## Crystals that contain tantalum, product of resistivity and mean free path, Drude plasma energy and density

The following 7 crystals that contain tantalum are listed with their product of resistivity and mean free path, Drude plasma energy and density, as calculated in VASP 6.6.1 with PBE.

\begin{tabular}{lrrr}
\hline
crystal & resistivity × mean free path (×10⁻¹⁶ Ω m²) & Drude plasma energy (eV) & density (g/cm³) \\
\hline
TaW (P4/nmm) & 7.2 & 7.381 & 17.727 \\
TaWMo2 (Heusler) & 7.7 & 7.306 & 14.103 \\
TaFe (CsCl type) & 7.8 & 5.620 & 13.668 \\
TaNb2Ru3 (P4/mmm) & 7.9 & 5.226 & 11.579 \\
TaAl2Ru3 (P4/mmm) & 14.3 & 4.735 & 10.315 \\
TaNbGe2 (R-3m) & 11.3 & 4.780 & 9.563 \\
TaInO2 (P-6m2) & 15.8 & 4.506 & 9.464 \\
\hline
\end{tabular}

TaW has the highest density in the table (17.727 g/cm³), TaInO2 the lowest (9.464 g/cm³). As a tendency, product of resistivity and mean free path is smaller in crystals whose density is higher. The tendency does not hold for TaAl2Ru3 and TaNbGe2. Although the density of TaAl2Ru3 (10.315 g/cm³) is higher than that of TaNbGe2 (9.563 g/cm³), its product of resistivity and mean free path (14.3 ×10⁻¹⁶ Ω m²) is larger than that of TaNbGe2 (11.3 ×10⁻¹⁶ Ω m²). Similar density, different product of resistivity and mean free path: TaNbGe2 (9.563 g/cm³, 11.3 ×10⁻¹⁶ Ω m²) and TaInO2 (9.464 g/cm³, 15.8 ×10⁻¹⁶ Ω m²).